## Calculated effective electron mass and density for crystals of four elements

The table below gives the effective electron mass and density of 12 crystals of four elements, as calculated with PBE in Quantum ESPRESSO.

| crystal | structure | electron mass (mₑ) | density (g/cm³) |
|---|---|---|---|
| Cd2SiGeO6 | R3 | 0.2 | 6.19 |
| Li2NbBiO6 | R32 | 0.6 | 5.90 |
| Y2SiGeO7 | Pm | 0.5 | 4.31 |
| LiPbIO | C2/m | 0.5 | 5.64 |
| ZrSiN2O | Cc | 2.3 | 3.47 |
| YSc2In2N5 | R-3m | 0.6 | 6.25 |
| LiPb2IO6 | Fm-3m | 0.9 | 8.09 |
| Ba2ZrTiO6 | Pmm2 | 0.7 | 5.91 |
| Al2GaInO6 | P-3m1 | 0.3 | 5.28 |
| Sc3AlInN5 | Cm | 0.6 | 5.12 |
| Zr4Co4Bi3Sb | P-43m | 1.7 | 9.46 |
| Al2BAsN4 | Pm | 0.9 | 4.14 |

The largest effective electron mass in the table is found for ZrSiN2O (2.3 mₑ), and the smallest for Cd2SiGeO6 (0.2 mₑ). Within this table, the density gives no clear indication of the effective electron mass. For the 3 crystals that contain zirconium, the mean effective electron mass is 1.6 mₑ. For the remaining ones, it is 0.6 mₑ. Calculations of this kind do not show whether all of these crystals can be made, and some of them exist only on paper.